## Computed band gap, electron affinity and ionisation energy, films that contain oxygen

We calculate the band gap, electron affinity and ionisation energy of 15 films that contain oxygen with LDA, using SIESTA 5.4.2, and collect the results in the table below. A relaxation with HSE06 provides the crystal structures for these calculations.

| crystal | crystal structure | film | band gap (eV) | electron affinity (eV) | ionisation energy (eV) |
|---|---|---|---|---|---|
| Ga2O3(010) | Pbcn | 10.0 Å | 0.975 | 5.947 | 6.9 |
| ZnGeO3(001) | Pnma | 10.0 Å | 1.431 | 5.729 | 7.2 |
| SrCa4O5(010) | C2/m | 5.1 Å | 1.463 | 1.429 | 2.9 |
| TaNO(110) | P2_1/c | 3.5 Å | 1.682 | 4.218 | 5.9 |
| Li3AlGa2O6(010) | Cm | 9.2 Å | 1.877 | 4.391 | 6.3 |
| K2Ge2Pb2O7(10-10) | P-3 | 10.0 Å | 2.306 | 2.315 | 4.6 |
| CuScO2(11-20) | R-3m | 6.4 Å | 2.555 | 2.314 | 4.9 |
| TaGaO4(001) | P2/c | 7.4 Å | 2.742 | 4.165 | 6.9 |
| SrO2(100) | Cmcm | 10.3 Å | 2.812 | 1.096 | 3.9 |
| ZrGeO4(101) | I4_1/a | 4.4 Å | 3.095 | 4.021 | 7.1 |
| ScTaO4(110) | P2/c | 7.3 Å | 3.462 | 3.447 | 6.9 |
| ScHfTaO6(100) | P4_2nm | 9.6 Å | 3.482 | 4.390 | 7.9 |
| HfO2(110) | Pca2_1 | 10.9 Å | 3.838 | 2.049 | 5.9 |
| BaMoO4(001) | I4_1/a | 9.5 Å | 3.995 | 2.894 | 6.9 |
| CaAl2O4(010) | P2_1/m | 5.7 Å | 3.999 | 1.690 | 5.7 |

- Crystals with a larger electron affinity mostly have a higher ionisation energy as well.
- One departure is seen for TaNO(110), whose electron affinity of 4.218 eV is larger than the 2.894 eV of BaMoO4(001), while its ionisation energy of 5.9 eV is lower than the 6.9 eV of BaMoO4(001).
- The tendency also fails for Li3AlGa2O6(010) and ZrGeO4(101). Li3AlGa2O6(010) reaches a larger electron affinity than ZrGeO4(101), 4.391 eV against 4.021 eV, and still ends up with a lower ionisation energy: 6.3 eV compared with 7.1 eV.
- For electron affinity, the values run between 1.096 eV for SrO2(100) and 5.947 eV for Ga2O3(010).